Using UPET with PET-OMat-S, we computed the distance to the site's neighbours and change in volume per atom of 19 point defects in crystals that contain copper, and the table reports the results.

| crystal | crystal structure | defect | mean distance to neighbours (Å) | change in volume (%) |
|---|---|---|---|---|
| AlGaCu2O4 | P-3m1 | Mn-doped, cell of 32 atoms | 1.925 | 0.99 |
| Ni2Cu2N | P4/mmm | 25% Al | 1.940 | 1.23 |
| GaCuS2 | Cm | P-doped, −1% biaxial strain in the (10-10) plane, cell of 32 atoms | 2.233 | -0.04 |
| CuPSe | Pnma | Ni-doped, cell of 24 atoms | 2.281 | -1.05 |
| CuBS2 | I-42d | 10% Zn | 2.328 | 0.57 |
| CuAgS | Cmcm | Mn-doped, +1.5% biaxial strain in the (001) plane, cell of 24 atoms | 2.373 | 0.96 |
| Al3In2CuO8 | Cm | Hg-doped, cell of 28 atoms | 2.373 | 0.60 |
| Cu2ZnSnSe4 | I-4 | Co-doped, cell of 32 atoms | 2.403 | 0.32 |
| CoCu | NiAs type | Fe-doped, cell of 36 atoms | 2.512 | -0.02 |
| In4CuAg3Te8 | P-4 | As-doped, cell of 32 atoms | 2.566 | -1.53 |
| VCuSeS | Pmm2 | 25% Cd | 2.569 | 2.84 |
| Cu | fcc | Cr-doped, cell of 27 atoms | 2.575 | 0.98 |
| Li4FeCuCl8 | C2/m | 12.5% Se | 2.620 | 5.77 |
| Cu2AgSn | Pmm2 | 25% Zn | 2.756 | -3.96 |
| V3Cu2 | I4/mmm | Pd-doped, cell of 25 atoms | 2.763 | 0.97 |
| Al4CuRu | P4/mmm | 12.5% Zn | 2.786 | -0.21 |
| Al5CuMo2 | P4/mmm | 20% Hg | 2.877 | 5.39 |
| Al5NiCu | R3m | In-doped, cell of 28 atoms | 2.907 | 2.95 |
| Mg6GaCu | Amm2 | Li-doped, cell of 32 atoms | 3.037 | -0.41 |

The distance to the site's neighbours does not follow the change in volume per atom in any evident way here. Although the change in volume per atom of Mn-doped AlGaCu2O4 (0.99 %) is close to that of Cr-doped Cu (0.98 %), their distances to the site's neighbours differ clearly, at 1.925 Å and 2.575 Å. The values of the distance to the site's neighbours span a range between Mn-doped AlGaCu2O4, at 1.925 Å, and Li-doped Mg6GaCu, at 3.037 Å.